Worked example: lattice parameter b and bulk modulus of crystals of space group Pmn2_1 that contain phosphorus

A table of 6 crystals of space group Pmn2_1 that contain phosphorus is given below, with the lattice parameter b and bulk modulus of each. These quantities were computed with SevenNet-l3i5, and SevenNet was used for the calculations.

| crystal | b (Å) | bulk modulus (GPa) |
|---|---|---|
| MnFeCo2P2 | 5.757 | 132.7 |
| MnCo2MoP2 | 5.817 | 194.0 |
| Ni2PI | 7.026 | 73.3 |
| MnCo2WP2 | 5.820 | 226.8 |
| Co2ReWP2 | 5.838 | 253.8 |
| Co2AsP | 5.362 | 158.9 |

- The bulk modulus does not follow the lattice parameter b in any clear way for the crystals listed here.
- The lowest bulk modulus in this set, 73.3 GPa, belongs to Ni2PI, and the highest bulk modulus, 253.8 GPa, belongs to Co2ReWP2.
- MnFeCo2P2 and MnCo2WP2 have nearly the same lattice parameter b, 5.757 Å and 5.820 Å, but clearly different values of bulk modulus: 132.7 GPa for MnFeCo2P2 and 226.8 GPa for MnCo2WP2.